This table contains density and lattice parameter a of 10 crystals with the antifluorite structure, computed at the WC level with SIESTA 5.4.2.

| crystal | density (g/cm³) | a (Å) |
|---|---|---|
| K2Te | 2.6 | 8.119 |
| K2Se | 2.4 | 7.580 |
| Na2Te | 3.0 | 7.276 |
| Mg2Sn | 3.6 | 6.766 |
| In2Au | 9.9 | 6.582 |
| Li2Te | 3.4 | 6.514 |
| Ti2Pt | 8.7 | 6.056 |
| Zn2Au | 10.0 | 6.024 |
| Ti2Ru | 6.2 | 5.961 |
| Cu2Pt | 11.4 | 5.724 |

The lattice parameter a is largest for K2Te and smallest for Cu2Pt, with values of 8.119 Å and 5.724 Å respectively. Where the density is higher, the lattice parameter a is usually smaller. One exception is given by In2Au and Ti2Ru, with values of density of 9.9 g/cm³ and 6.2 g/cm³ and values of lattice parameter a of 6.582 Å and 5.961 Å. Here the crystal with the higher density, In2Au, has the larger lattice parameter a. Averaged over the 3 crystals that contain tellurium, the lattice parameter a is 7.303 Å. The remaining crystals average 6.385 Å. The lattice parameter a increases steadily down the group in the series Li2Te 6.514 Å, Na2Te 7.276 Å, K2Te 8.119 Å, in which only one element is varied.